## Shear moduli of crystals of three elements

Using rev-vdW-DF2 in CP2K, we calculated the shear moduli of 6 crystals of three elements, and the results are listed below. For mean atomic mass, the formula is all that is needed, so this column is not a calculated property.

\begin{tabular}{lrrr}
\hline
crystal & structure & mean atomic mass (u) & shear modulus (GPa) \\
\hline
CaGeO3 & cubic perovskite & 32.1 & 118.21 \\
Ge2TeS & P4/mmm & 76.2 & 40.04 \\
Sn2TeS & P4/mmm & 99.3 & 26.79 \\
Ge4Se3S & R3m & 69.9 & 25.60 \\
Pb2TeS & P4/mmm & 143.5 & 26.02 \\
LaSn2Pb & P4/mmm & 145.9 & 21.27 \\
\hline
\end{tabular}

The table spans shear modulus values from 21.27 GPa for LaSn2Pb up to 118.21 GPa for CaGeO3. There is a general tendency for the mean atomic mass to be lower in crystals whose shear modulus is higher. Exceptions exist. Take Sn2TeS: its shear modulus, 26.79 GPa, is higher than that of Ge4Se3S, 25.60 GPa. Yet its mean atomic mass, 99.3 u, is higher than that of Ge4Se3S, 69.9 u. Ge4Se3S and Pb2TeS have nearly the same shear modulus (25.60 GPa and 26.02 GPa), but their mean atomic mass differs clearly: 69.9 u against 143.5 u.